Data brief: maximum atomic spin moment and mean nearest-neighbour distance of crystals that contain europium

Below are maximum atomic spin moment and mean nearest-neighbour distance of 10 crystals that contain europium. None of the values is measured. They were computed in VASP with PBEsol. The formula determines the mean atomic mass. No calculation was involved.

| crystal | structure | max. spin moment of an atom (μB) | mean atomic mass (u) | mean nearest-neighbour distance (Å) |
|---|---|---|---|---|
| SrEuTl4 | P-6m2 | 6.622 | 176.18 | 3.13 |
| EuZn2BiP | P3m1 | 6.572 | 104.53 | 2.61 |
| EuZn2AsP | P3m1 | 6.553 | 77.72 | 2.56 |
| EuPb3 | Cu3Au type | 6.545 | 193.39 | 3.43 |
| Eu2AlPd2 | Fdd2 | 6.535 | 108.75 | 2.74 |
| EuGa2 | P6/mmm | 6.518 | 97.14 | 2.75 |
| EuHfCl2O2 | P4mm | 6.514 | 72.22 | 2.41 |
| EuAg3 | Fm-3m | 6.499 | 118.89 | 3.00 |
| EuRh2SiAs | Cmcm | 6.451 | 92.16 | 2.52 |
| KEuNi2As2 | P-3m1 | 6.371 | 76.38 | 2.62 |

At the top of the mean nearest-neighbour distance range is EuPb3, with 3.43 Å. At the bottom is EuHfCl2O2, with 2.41 Å. The mean atomic mass and the mean nearest-neighbour distance tend to rise together. Crystals with a higher mean atomic mass mostly have a larger mean nearest-neighbour distance. Compare EuRh2SiAs with KEuNi2As2. The mean atomic mass of EuRh2SiAs is higher, at 92.16 u against 76.38 u. The mean nearest-neighbour distance of EuRh2SiAs is smaller, at 2.52 Å against 2.62 Å. This breaks the trend. These calculations do not show whether all of these crystals can be made. Some exist only on paper.